For each of the 13 selenium-doped crystals below, the substitution energy and gap between filled and empty levels were calculated with r2SCAN, using VASP.

| crystal | crystal structure | defect | substitution energy (eV) | gap between filled and empty levels (eV) |
|---|---|---|---|---|
| Cu2AgPS4 | Pmn2_1 | Se-doped, cell of 32 atoms | 0.38 | 1.4 |
| CdAg2SiS4 | Pmn2_1 | Se-doped, cell of 32 atoms | 0.32 | 1.4 |
| TaCu3Te4 | P-43m | Se-doped, cell of 32 atoms | -0.51 | 1.3 |
| KNbO3 | P4mm | Se-doped, cell of 40 atoms | 5.54 | 1.0 |
| ZnHgS2 | Cm | Se-doped, cell of 36 atoms | 0.05 | 0.9 |
| Y3BiO3 | C2/m | Se-doped, cell of 28 atoms | 3.62 | 0.5 |
| Ag2HgGeTe3S | Cm | Se-doped, cell of 32 atoms | 0.06 | 0.2 |
| Cu4SnP10 | R3m | Se-doped, cell of 30 atoms | 1.03 | 0.0 |
| ScAlN2 | P3m1 | Se-doped, cell of 36 atoms | 3.86 | 0.0 |
| Al4SbAsP2 | R3m | Se-doped, cell of 32 atoms | -0.69 | 0.0 |
| GaIn3BiAs3 | Amm2 | Se-doped, cell of 32 atoms | -0.13 | 0.0 |
| GaIn3As2P2 | R3m | Se-doped, cell of 32 atoms | 0.30 | 0.0 |
| Th2BrN2Cl | P2_1/m | Se-doped, cell of 24 atoms | 2.24 | 0.0 |

In terms of substitution energy, Se-doped KNbO3 comes top with 5.54 eV and Se-doped Al4SbAsP2 bottom with -0.69 eV. Within this set, the substitution energy and the gap between filled and empty levels vary largely independently of each other. The 3 crystals that contain arsenic have a mean substitution energy of -0.17 eV. For the remainder the mean is 1.66 eV.

The defects are neutral, and their energies are for atoms exchanged with the pure elements.